Crystals of four elements: effective electron mass and density

The following 14 crystals of four elements are listed with their effective electron mass and density, as calculated in VASP with PBE.

<table>
<tr><th>crystal</th><th>structure</th><th>electron mass (mₑ)</th><th>density (g/cm³)</th></tr>
<tr><td>Ga3InB4O12</td><td>R32</td><td>0.443</td><td>4.750</td></tr>
<tr><td>SiGeSn2O8</td><td>Imm2</td><td>0.220</td><td>5.987</td></tr>
<tr><td>Cd3PbSe2S2</td><td>Pm</td><td>0.181</td><td>5.247</td></tr>
<tr><td>Sr3Zr2HfO9</td><td>P4/mmm</td><td>0.515</td><td>5.891</td></tr>
<tr><td>ZnPb2Se2S</td><td>I-4m2</td><td>0.543</td><td>5.645</td></tr>
<tr><td>Zn8Te3SeS4</td><td>P3m1</td><td>0.125</td><td>4.812</td></tr>
<tr><td>Ba2CdB6O12</td><td>R-3</td><td>0.586</td><td>3.967</td></tr>
<tr><td>LaCuSbCl</td><td>R3m</td><td>1.355</td><td>3.930</td></tr>
<tr><td>ZrHfTi2O8</td><td>P2/m</td><td>1.035</td><td>6.670</td></tr>
<tr><td>MgZn3CdO5</td><td>R3m</td><td>0.149</td><td>5.197</td></tr>
<tr><td>Ga4TeSeS2</td><td>Pm</td><td>0.299</td><td>4.206</td></tr>
<tr><td>Y4ZrHfO10</td><td>Amm2</td><td>0.528</td><td>5.170</td></tr>
<tr><td>CsRbPb2Br6</td><td>P4/mmm</td><td>0.229</td><td>4.279</td></tr>
<tr><td>Rb6AlGaO6</td><td>Cm</td><td>0.375</td><td>4.032</td></tr>
</table>

Of the crystals listed, ZrHfTi2O8 has the highest density and LaCuSbCl the lowest. Sorting by effective electron mass gives no clear pattern in density. Of the crystals listed, 3 contain zirconium. Their mean density is 5.910 g/cm³, against 4.732 g/cm³ for the others. PBE usually overestimates volumes slightly. Densities are therefore slightly underestimated.